Density and volume per atom of crystals that contain phosphorus

This table covers 9 crystals that contain phosphorus. The columns give density and volume per atom, calculated with revPBE using the unnamed code. The mean atomic mass comes directly from the formula, not from the calculations.

```
crystal            mean atomic mass (u)  density (g/cm³)  volume per atom (Å³)
BP (zinc blende)                  20.89            2.913                 11.91
AlP (zinc blende)                 28.98            2.272                 21.18
GaP (zinc blende)                 50.35            3.933                 21.26
SrCo2P2 (I4/mmm)                  53.49            5.315                 16.71
MoP (WC type)                     63.46            7.183                 14.67
InP (rock salt)                   72.90            5.599                 21.62
InP (zinc blende)                 72.90            4.477                 27.04
LaP (rock salt)                   84.94            5.000                 28.21
EuCd2P2 (P-3m1)                   87.75            6.051                 24.08
```

The largest volume per atom belongs to LaP. The smallest belongs to BP. On the whole, the mean atomic mass follows the volume per atom upward.

One exception involves AlP and MoP. Of the two, AlP has the larger volume per atom, 21.18 Å³ to 14.67 Å³. Its mean atomic mass, at 28.98 u, is lower than the 63.46 u of MoP. In the series BP 11.91 Å³, AlP 21.18 Å³, GaP 21.26 Å³, InP (zinc blende) 27.04 Å³, one element moves down a group. The volume per atom rises at each step. Volumes from revPBE tend to be slightly larger than measured ones. So the densities come out slightly too low.